Calculated values of minimum optical phonon frequency, shear modulus, Debye temperature and bulk modulus for a set of crystals of space group Amm2

We ran MACE-MPA-0 calculations in MACE for 14 crystals of space group Amm2, and the table shows the resulting minimum optical phonon frequency, shear modulus, Debye temperature and bulk modulus.

| crystal | min. optical phonon at Γ (cm⁻¹) | shear modulus (GPa) | elastic Debye temperature (K) | bulk modulus (GPa) |
|---|---|---|---|---|
| Co3PtSi4 | 93 | 65.53 | 407.57 | 165.00 |
| Ta2Co5Ir | 84 | 104.98 | 393.37 | 258.09 |
| Zn7CuO8 | 70 | 35.05 | 368.41 | 125.24 |
| ScNbPt2 | 71 | 31.70 | 206.77 | 153.67 |
| FeCoB2 | 221 | 150.62 | 758.79 | 245.07 |
| Cu3AgAu2Sn2 | 33 | 14.58 | 149.42 | 85.67 |
| Co3Pd2PtSi3 | 74 | 70.72 | 385.97 | 195.39 |
| Ga2FeAg | 47 | 23.77 | 230.28 | 86.92 |
| WMo4C5 | 126 | 167.70 | 622.92 | 386.65 |
| BaSrTa2O6 | 66 | 53.63 | 354.80 | 120.75 |
| CaZrSi2 | 148 | 57.56 | 465.95 | 81.13 |
| ZrTa2NbSi8 | 92 | 98.51 | 500.62 | 172.36 |
| Ta2NbCN2 | 111 | 92.66 | 414.24 | 284.06 |
| Sr2ScNbO6 | 53 | 58.81 | 479.69 | 122.99 |

At the upper end of the bulk modulus range is WMo4C5, with 386.65 GPa. At the lower end is CaZrSi2, with 81.13 GPa. There is a general trend in the table for the bulk modulus to be higher where the shear modulus is higher. The trend does not hold for CaZrSi2 and ScNbPt2. CaZrSi2 has a higher shear modulus than ScNbPt2 (57.56 GPa and 31.70 GPa). Its bulk modulus of 81.13 GPa is still lower than the 153.67 GPa of ScNbPt2.

These calculations cover properties, not whether a crystal can be made, and some of the crystals listed are purely hypothetical.